# Point defects in crystals that contain bromine: change in volume per atom, gap between filled and empty levels and substitution energy

We calculated the change in volume per atom, gap between filled and empty levels and substitution energy of 8 point defects in crystals that contain bromine with PBE+D3(BJ), using VASP 6.6.1. The table collects the results.

```
crystal    crystal structure                                                                defect  change in volume (%)  gap between filled and empty levels (eV)  substitution energy (eV)
Cu2BrCl               P4_2cm                                            Ag-doped, cell of 32 atoms                   1.4                                       2.0                     -0.08
CdHgBr4                P-4m2  Te-doped, +0.75% biaxial strain in the (001) plane, cell of 24 atoms                   0.3                                       0.3                      1.65
BiSBr                   Pnma                                            Sn-doped, cell of 24 atoms                  -0.1                                       0.1                      0.65
SbBr3                   C2/m                                            Cl-doped, cell of 32 atoms                  -0.4                                       2.2                     -0.12
Bi2BrClO2               Imma                                            Cd-doped, cell of 24 atoms                  -0.5                                       0.0                      2.18
Ti2BrN2Cl                R3m                                             S-doped, cell of 24 atoms                  -1.0                                       0.0                      2.17
BiSbBr6                   R3                                            Si-doped, cell of 32 atoms                  -2.5                                       0.3                      1.49
LiInI2Br2               P2/m                                            Zn-doped, cell of 24 atoms                  -2.9                                       0.0                      1.48
```

Crystals with a larger gap between filled and empty levels mostly have a lower substitution energy. Compare Te-doped CdHgBr4 and Zn-doped LiInI2Br2. The gap between filled and empty levels of Te-doped CdHgBr4 is larger, 0.3 eV against 0.0 eV, but its substitution energy is higher: 1.65 eV against 1.48 eV. The substitution energy ranges from -0.12 eV for Cl-doped SbBr3 up to 2.18 eV for Cd-doped Bi2BrClO2.

These are neutral defects. Atoms removed or added are exchanged with the pure elements.